Crystals of space group P4/mmm and their density and longitudinal speed of sound

The following table contains calculated values: the density and longitudinal speed of sound of 7 crystals of space group P4/mmm, obtained with optPBE-vdW in VASP.

| crystal | density (g/cm³) | longitudinal speed of sound (km/s) |
|---|---|---|
| MnAl2 | 3.739 | 7.18 |
| TiVN2 | 5.695 | 9.50 |
| SrAgO2 | 6.151 | 5.07 |
| MnGa2 | 6.632 | 5.12 |
| MnIn2 | 7.227 | 3.82 |
| InCu2Au | 11.260 | 3.53 |
| InNi2Au | 11.816 | 4.20 |

The longitudinal speed of sound ranges from 3.53 km/s for InCu2Au to 9.50 km/s for TiVN2. As the longitudinal speed of sound increases, the density mostly decreases. Compare TiVN2 with MnAl2. The longitudinal speed of sound is higher for TiVN2 (9.50 km/s, against 7.18 km/s), while the density of TiVN2 is higher (5.695 g/cm³, against 3.739 g/cm³).